### Elastic constant C13, Young's modulus and volume per atom across a set of crystals that contain nickel

Calculated with MACE-MPA-0 in MACE, the elastic constant C13, Young's modulus and volume per atom of 13 crystals that contain nickel are collected in the table below.

| crystal | C13 (GPa) | Young's modulus (GPa) | volume per atom (Å³) |
|---|---|---|---|
| In2Ni (I4/mcm) | 40.80 | 90 | 18.888 |
| GdAl3Ni (I4mm) | 59.69 | 125 | 18.173 |
| Ni3Sn2IN (R3m) | 45.95 | 56 | 17.380 |
| Hf2MnNi (P4/mmm) | 87.50 | 167 | 15.855 |
| NiAg2Ru (R3m) | 73.09 | 128 | 15.142 |
| NiPdRuSi6 (P3m1) | 148.31 | 55 | 15.040 |
| Al3NiCu (P3m1) | 67.87 | 194 | 14.215 |
| NiCu2Hg (P4/mmm) | 103.65 | 125 | 13.925 |
| MnNi2Pd (I-4m2) | 123.54 | 182 | 12.782 |
| TaNi6SiGe (P-6) | 139.34 | 146 | 11.994 |
| FeNi6Pt (P4/mmm) | 171.22 | 245 | 11.716 |
| Co2NiCu3 (P-3m1) | 80.44 | 172 | 11.389 |
| FeCoNi (I4mm) | 141.60 | 189 | 11.282 |

The largest volume per atom in the table belongs to In2Ni (18.888 Å³), the smallest to FeCoNi (11.282 Å³). Where the elastic constant C13 is higher, the volume per atom is usually smaller. Compare NiPdRuSi6 and Co2NiCu3. Although the elastic constant C13 of NiPdRuSi6 is higher (148.31 GPa against 80.44 GPa), its volume per atom (15.040 Å³) is larger than the 11.389 Å³ of Co2NiCu3. These results do not show whether each crystal can be made. Some are known only on paper.